# Mean nearest-neighbour distance, density and formation energy of crystals of space group Amm2

The table lists mean nearest-neighbour distance, density and formation energy for 10 crystals of space group Amm2. We compute every value with SevenNet-0, running SevenNet 0.13.0.

| crystal | mean nearest-neighbour distance (Å) | density (g/cm³) | formation energy (eV/atom) |
|---|---|---|---|
| ZrTaSi4 | 2.5658 | 6.7 | -0.544 |
| Ti2TaPd3Si3 | 2.5293 | 8.3 | -0.789 |
| Ti3Co2NiSi3 | 2.4136 | 5.7 | -0.847 |
| ScPb2BiO6 | 2.1623 | 8.3 | -1.615 |
| CsNaTa2O6 | 2.0974 | 7.5 | -2.547 |
| ScSn2BiO6 | 2.0910 | 6.2 | -1.644 |
| Ti2Pb2SO5 | 2.0510 | 6.5 | -2.127 |
| SrCa2Ti3O9 | 2.0095 | 4.2 | -3.154 |
| ScGe2BiO6 | 2.0047 | 5.4 | -1.582 |
| Zr2HfGeO8 | 1.9757 | 6.8 | -2.857 |

If we compare any two crystals, the one with the larger mean nearest-neighbour distance most often has the higher formation energy as well. One exception shows up with CsNaTa2O6 and ScGe2BiO6: CsNaTa2O6 has the larger mean nearest-neighbour distance (2.0974 Å against 2.0047 Å), and still its formation energy is lower, -2.547 eV/atom against -1.582 eV/atom.